### Table of lattice parameter a and bulk modulus for crystals of space group Pmm2 that contain selenium

The table lists lattice parameter a and bulk modulus for 7 crystals of space group Pmm2 that contain selenium, all calculated with PET-OMAD-S+D3(BJ) in UPET 0.3.1.

| crystal | a (Å) | bulk modulus (GPa) |
|---|---|---|
| Cd4TeSe2S | 4.290 | 55 |
| Cd3TeSeS | 4.288 | 54 |
| Mg4Te3Se | 4.414 | 40 |
| Mg4TeSe2S | 4.214 | 48 |
| MgZn5Se6 | 3.970 | 64 |
| Zn4Te3Se | 4.169 | 57 |
| Cd4Te3Se | 4.464 | 48 |

A tendency showed between lattice parameter a and bulk modulus: as one rose, the other mostly fell. The comparison of Cd4TeSe2S with Mg4TeSe2S ran the other way. With 4.290 Å against 4.214 Å, Cd4TeSe2S had the larger lattice parameter a, yet its bulk modulus of 55 GPa was higher than the 48 GPa of Mg4TeSe2S.